Minimum direct gaps of crystals of space group R3m

We used SIESTA with WC to calculate the minimum direct gaps of 12 crystals of space group R3m. The table shows the values. We took the structures from earlier relaxations with PBE. The mean atomic mass follows directly from the formula and was not calculated.

```
crystal	minimum direct gap (eV)	mean atomic mass (u)
SiSn	0.33	73.40
Mg5Hg3Se4S4	0.15	72.96
Al2In3As2P3	0.53	64.12
Ga2AsP	0.75	61.34
Si3Ge2	0.91	45.90
Al2Ga3P5	1.73	41.80
GaAlP2	1.71	39.66
ZnAlInO4	1.80	38.74
Si4PbC5	1.15	37.96
GaAlN2	2.61	31.18
Si4SnC5	2.56	29.11
Si4GeC5	3.31	24.50
```

There is a tendency for the minimum direct gap to decrease as the mean atomic mass increases. An exception is Al2Ga3P5. Its mean atomic mass is higher than that of Si4PbC5 (41.80 u against 37.96 u), but its minimum direct gap is larger: 1.73 eV against 1.15 eV. The minimum direct gap ranges from 0.15 eV for Mg5Hg3Se4S4 to 3.31 eV for Si4GeC5.

Calculations of this kind do not establish that all these crystals can be made. Some of them exist only on paper.